**Computed formation energy and density of states near the Fermi level for crystals of space group P4/mmm**

The following table gives calculated values of formation energy and density of states near the Fermi level for 10 crystals of space group P4/mmm. The calculations were carried out in VASP at the rev-vdW-DF2 level. No calculation was needed for the mean atomic mass, which is obtained directly from the chemical formula.

```
crystal    mean atomic mass (u)  formation energy (eV/atom)  DOS within 0.2 eV of the Fermi level (states/eV per atom)
Sc2GaAg                    66.9                      −0.479                                                        1.0
Ti2NiMo                    62.6                      −0.292                                                        0.9
Sc2GaCu                    55.8                      −0.470                                                        0.9
Nb2CuRu                    87.6                      −0.020                                                        0.8
Al4Ni3Rh                   48.4                      −0.752                                                        0.5
LuAl2GaO6                  39.5                      −2.553                                                        0.4
Hg3SnS4                   106.1                      −0.231                                                        0.3
CsGaO2                     58.7                      −1.383                                                        0.2
Li2MgCuF6                  21.6                      −2.593                                                        0.2
LiInO2                     38.4                      −1.517                                                        0.1
```

Crystals with a higher mean atomic mass tend to have a higher formation energy as well, although the trend is not strict. Not all crystals follow the trend, as Sc2GaAg and Ti2NiMo show. The mean atomic mass is higher for Sc2GaAg (66.9 u versus 62.6 u), but the formation energy of Sc2GaAg, −0.479 eV/atom, is lower than that of Ti2NiMo, −0.292 eV/atom. The calculated formation energy reaches its largest value for Nb2CuRu, namely −0.020 eV/atom, and its smallest for Li2MgCuF6, namely −2.593 eV/atom. The mean formation energy amounts to −1.818 eV/atom among the 3 crystals that contain oxygen and to −0.691 eV/atom among the remaining ones.